We calculated the formation energy, density of states near the Fermi level, maximum atomic spin moment and mean nearest-neighbour distance for 10 crystals of two elements with PBE in the unnamed plane-wave code, and the results are listed below.

| crystal | structure | formation energy (eV/atom) | DOS within 0.2 eV of the Fermi level (states/eV per atom) | max. spin moment of an atom (μB) | mean nearest-neighbour distance (Å) |
|---|---|---|---|---|---|
| Mn2Sb | P-62m | 0.2089 | 0.99 | 3.09 | 2.61 |
| Mn2As | P-62m | -0.1575 | 0.89 | 3.00 | 2.44 |
| FeCo | CsCl type | -0.0640 | 0.69 | 2.81 | 2.46 |
| Fe3Co5 | Pmm2 | -0.0130 | 0.87 | 2.75 | 2.43 |
| Fe3Pb | Fm-3m | 0.4345 | 0.97 | 2.68 | 2.66 |
| FeRu | CsCl type | 0.1742 | 1.40 | 2.52 | 2.56 |
| FeCo9 | Amm2 | 0.0181 | 0.94 | 2.50 | 2.48 |
| MnSi2 | fluorite | -0.0712 | 0.68 | 1.56 | 2.39 |
| FeGe | P2_13 | -0.0888 | 0.86 | 1.15 | 2.37 |
| VO2 | P4_2/mnm | -2.3442 | 0.51 | 0.83 | 1.92 |

Of all the crystals in the table, FeRu has the highest density of states near the Fermi level, 1.40 states/eV per atom, and VO2 has the lowest, 0.51 states/eV per atom. There is a tendency here: a larger mean nearest-neighbour distance usually goes along with a higher density of states near the Fermi level. FeCo and Fe3Co5 go against this. With 2.46 Å, FeCo has the larger mean nearest-neighbour distance (for Fe3Co5 it is 2.43 Å), but the density of states near the Fermi level of FeCo, 0.69 states/eV per atom, is lower than that of Fe3Co5, 0.87 states/eV per atom.